### Debye temperature and elastic constant C11 of crystals of two elements

The table lists the Debye temperature and elastic constant C11 of 9 crystals of two elements, calculated with rev-vdW-DF2 in VASP.

```
crystal            elastic Debye temperature (K)  C11 (GPa)
HfN (rock salt)                              500      627.7
CdSe (NiAs type)                             157       85.1
YZn (CsCl type)                              285       93.0
ZnO (zinc blende)                            386      162.0
AlN (wurtzite)                               928      381.5
BP (zinc blende)                            1064      340.9
BN (zinc blende)                            1898      784.8
BAs (zinc blende)                            669      266.6
ZnO (P4_2/mnm)                               355      143.7
```

Of all entries, BN has the highest elastic constant C11 (784.8 GPa) and CdSe the lowest (85.1 GPa). A higher elastic constant C11 is, as a rule, accompanied by a higher Debye temperature. HfN and BP go against this tendency. The elastic constant C11 of HfN is higher (627.7 GPa against 340.9 GPa), yet its Debye temperature is lower: 500 K against 1064 K. The series BN 784.8 GPa, BP 340.9 GPa, BAs 266.6 GPa shows the elastic constant C11 falling at every step down the group. The 3 crystals that contain nitrogen have a mean elastic constant C11 of 598.0 GPa, the others one of 181.9 GPa.